## Crystals of space group R3m that contain tin compared by volume per atom and density

Using tblite at the GFN1-xTB level, we computed the volume per atom and density of 17 crystals of space group R3m that contain tin. The table collects these results. The mean atomic mass is included for comparison. It is taken from the formula and does not depend on the calculations.

| crystal | volume per atom (Å³) | mean atomic mass (u) | density (g/cm³) |
|---|---|---|---|
| SiGe2Sn5 | 29.516 | 95.9 | 5.4 |
| Ge3Sn | 26.192 | 84.1 | 5.3 |
| SiGe4Sn5 | 28.457 | 91.2 | 5.3 |
| SiGeSn3 | 29.064 | 91.4 | 5.2 |
| SiSn3 | 30.672 | 96.1 | 5.2 |
| Si3Sn5 | 29.016 | 84.7 | 4.8 |
| Si3GeSn4 | 27.824 | 79.0 | 4.7 |
| Si3Ge4Sn3 | 26.046 | 73.1 | 4.7 |
| Si2Ge7Sn | 24.555 | 68.3 | 4.6 |
| Si2GeSn2 | 26.621 | 73.2 | 4.6 |
| Si4GeSn3 | 26.001 | 67.6 | 4.3 |
| Si7Ge3Sn4 | 25.367 | 63.5 | 4.2 |
| Si6GeSn3 | 24.826 | 59.7 | 4.0 |
| Si9Sn5 | 25.216 | 60.5 | 4.0 |
| Si8GeSnC10 | 11.563 | 26.8 | 3.8 |
| Si3GeSn | 24.341 | 55.1 | 3.8 |
| Si7Sn3 | 24.968 | 55.3 | 3.7 |

The volume per atom is largest for SiSn3, at 30.672 Å³, and smallest for Si8GeSnC10, at 11.563 Å³. In most cases, the crystal with the larger volume per atom also has the higher mean atomic mass. The tendency does not hold for Si9Sn5 and Si2Ge7Sn. The volume per atom of Si9Sn5 is larger, 25.216 Å³ against 24.555 Å³, but its mean atomic mass, 60.5 u, is lower than that of Si2Ge7Sn, 68.3 u.